Calculated density and band gap of crystals of four elements

For 10 crystals of four elements, the density and band gap were calculated with revTPSS in VASP and are given below.

| crystal | density (g/cm³) | band gap (eV) |
|---|---|---|
| Na2CdSe2O6 (R-3m) | 4.2 | 3.9 |
| Cs2YAgF6 (Fm-3m) | 4.8 | 3.4 |
| Cs2AgBiBr6 (Fm-3m) | 4.8 | 1.4 |
| Li2NbVO6 (Fm-3m) | 3.7 | 0.6 |
| BeBi3PS4 (P-43m) | 6.0 | 0.6 |
| Li2BiSbS4 (P4/mmm) | 4.8 | 0.0 |
| Pd3Pt2IrGe3 (Pm) | 13.8 | 0.0 |
| TaNbSi2C4 (P3m1) | 6.4 | 0.0 |
| Ni6Pt2Si3Ge (P3m1) | 10.6 | 0.0 |
| Mn2FeSnC (P4/mmm) | 8.7 | 0.0 |

Where the density is higher, the band gap is usually smaller. Cs2YAgF6 has a higher density than Li2NbVO6, 4.8 g/cm³ against 3.7 g/cm³, but a larger band gap, 3.4 eV against 0.6 eV. This runs against the trend.

Likewise, BeBi3PS4 has a higher density than Li2BiSbS4 (6.0 g/cm³ vs. 4.8 g/cm³) but the larger band gap of the two (0.6 eV vs. 0.0 eV). The density ranges from 3.7 g/cm³ for Li2NbVO6 to 13.8 g/cm³ for Pd3Pt2IrGe3.